This table contains 7 point defects in crystals that contain copper. For each, the change in volume per atom and distance to the site's neighbours were calculated with optB88-vdW in SIESTA.

```json
[
  {"crystal": "CuAu7", "crystal structure": "Fm-3m", "defect": "14.3% Ni", "change in volume (%)": -5.550, "mean distance to neighbours (Å)": 2.8723},
  {"crystal": "CuS2", "crystal structure": "Pa-3", "defect": "12.5% Se", "change in volume (%)": 2.798, "mean distance to neighbours (Å)": 2.2481},
  {"crystal": "CuAg2Sn", "crystal structure": "P2_1/m", "defect": "12.5% Pb, −1.2% biaxial strain in the (001) plane", "change in volume (%)": 6.114, "mean distance to neighbours (Å)": 3.0955},
  {"crystal": "CaCu2O2", "crystal structure": "I4_1/amd", "defect": "12.5% Co", "change in volume (%)": 3.441, "mean distance to neighbours (Å)": 1.8140},
  {"crystal": "LiIn2Cu3", "crystal structure": "P-3m1", "defect": "5.56% Ag", "change in volume (%)": 1.628, "mean distance to neighbours (Å)": 2.7376},
  {"crystal": "SrCu2O2", "crystal structure": "I4_1/amd", "defect": "25% Cd", "change in volume (%)": 14.473, "mean distance to neighbours (Å)": 2.2901},
  {"crystal": "NaLiCu2Se2", "crystal structure": "P4mm", "defect": "25% Br", "change in volume (%)": 13.992, "mean distance to neighbours (Å)": 3.1959}
]
```

The table shows no clear relation between the change in volume per atom and the distance to the site's neighbours. In the table, the change in volume per atom of SrCu2O2 with 25% Cd (14.473 %) is the largest, and that of CuAu7 with 14.3% Ni (−5.550 %) the smallest.